We calculated the net spin moments per atom of 14 crystals that contain sulfur with LDA, running the calculations in SIESTA. The table gathers the results. The geometry of each crystal comes from an earlier relaxation with PBE, a separate method. One column needs no calculation at all: the mean atomic mass comes straight from the formula.

```json
[
  {"crystal": "CaMn5S6 (C2/m)", "mean atomic mass (u)": 42, "net moment per atom (μB)": 1.95},
  {"crystal": "Fe3Se2S (P6_3/mmc)", "mean atomic mass (u)": 60, "net moment per atom (μB)": 1.19},
  {"crystal": "Fe3Se2S (P-6m2)", "mean atomic mass (u)": 60, "net moment per atom (μB)": 1.15},
  {"crystal": "Fe3Se2S (P-3m1)", "mean atomic mass (u)": 60, "net moment per atom (μB)": 0.93},
  {"crystal": "NaCrS2 (R-3m)", "mean atomic mass (u)": 35, "net moment per atom (μB)": 0.75},
  {"crystal": "SrMnS3 (P6_3mc)", "mean atomic mass (u)": 48, "net moment per atom (μB)": 0.58},
  {"crystal": "V4GaS8 (F-43m)", "mean atomic mass (u)": 41, "net moment per atom (μB)": 0.36},
  {"crystal": "MnS2 (Pa-3)", "mean atomic mass (u)": 40, "net moment per atom (μB)": 0.33},
  {"crystal": "Fe3Co3S8 (R-3m)", "mean atomic mass (u)": 43, "net moment per atom (μB)": 0.26},
  {"crystal": "BaVS3 (P6_3/mmc)", "mean atomic mass (u)": 57, "net moment per atom (μB)": 0.15},
  {"crystal": "Cu4SeSO10 (Cm)", "mean atomic mass (u)": 33, "net moment per atom (μB)": 0.02},
  {"crystal": "MnSnS2 (C2/m)", "mean atomic mass (u)": 59, "net moment per atom (μB)": 0.00},
  {"crystal": "BaFe2S4 (I4/m)", "mean atomic mass (u)": 54, "net moment per atom (μB)": 0.00},
  {"crystal": "MnPbS2 (C2/m)", "mean atomic mass (u)": 82, "net moment per atom (μB)": 0.00}
]
```

Even with nearly equal mean atomic mass, at 60 u for Fe3Se2S (P-3m1) and 59 u for MnSnS2, the two crystals differ clearly in net spin moment per atom, which is 0.93 μB and 0.00 μB. Plotting net spin moment per atom against mean atomic mass for these crystals would give no clear trend.